Crystals of space group Fm-3m and their net spin moment per atom and band gap

Each row of the table is one of 10 crystals of space group Fm-3m. The columns give the net spin moment per atom and band gap. These are results of r2SCAN calculations in VASP. The structures used here come from an earlier relaxation with PBEsol.

```
crystal    net moment per atom (μB)  band gap (eV)
BaSrMn2O6                      0.61            0.0
CaLaCo2O6                      0.41            0.0
Cs2NaMnF6                      0.40            0.0
Na2ReCl6                       0.33            1.5
Cs2MnHgF6                      0.30            1.3
Sr2NiMoO6                      0.20            1.6
Sr2NiWO6                       0.20            2.5
HfRuSn2O6                      0.20            0.0
Ca2NiWO6                       0.20            2.2
Ba2NiWO6                       0.19            2.5
```

As a rule, a larger band gap goes with a smaller net spin moment per atom in this table. Not every pair follows the trend. For Na2ReCl6, the band gap is 1.5 eV and the net spin moment per atom is 0.33 μB. For HfRuSn2O6, they are 0.0 eV and 0.20 μB. So Na2ReCl6 has the larger band gap but the larger net spin moment per atom. The mean band gap is 2.4 eV for the 3 crystals that contain tungsten. It is 0.6 eV for the others.